This screening covered 14 crystals that contain lead. Their band gaps were computed with PBEsol in FLEUR MaX-R8.1 and are collected in the table. All calculations start from structures previously relaxed with PBE. The mean atomic mass column needs no calculation, since it is fixed by the formula of each crystal.

| crystal | structure | band gap (eV) | mean atomic mass (u) |
|---|---|---|---|
| GePb | I-4m2 | 0.00 | 139.9 |
| Co3PbC | Pm-3m | 0.00 | 79.2 |
| HfPbO4 | P-4m2 | 0.33 | 74.9 |
| Pb6Se5S | C2/m | 0.35 | 139.2 |
| Zn2GePbO6 | R3 | 0.16 | 50.7 |
| HfAl2PbO6 | P-3m1 | 1.23 | 53.6 |
| SnPbO3 | R3m | 0.74 | 74.8 |
| Ti2CdPb | I4/mmm | 0.00 | 103.8 |
| SrTi2PbO6 | P4/mmm | 1.83 | 48.7 |
| ZnPb3 | P6_3/mmc | 0.00 | 171.7 |
| PbTiO3 | R3m | 2.38 | 60.6 |
| Pb4SeS3 | Pm-3m | 0.32 | 125.5 |
| GaPb | I-4m2 | 0.00 | 138.5 |
| MgPb | R-3m | 0.00 | 115.8 |

There is a general trend for the band gap to fall as the mean atomic mass rises, although it does not hold for every crystal. The rule does not hold for every pair. Although Pb6Se5S has the higher mean atomic mass (139.2 u, compared with 79.2 u for Co3PbC), its band gap of 0.35 eV is larger than the 0.00 eV of Co3PbC. Among the crystals that contain titanium, 3 in number, the mean band gap is 1.40 eV, against 0.28 eV among the others.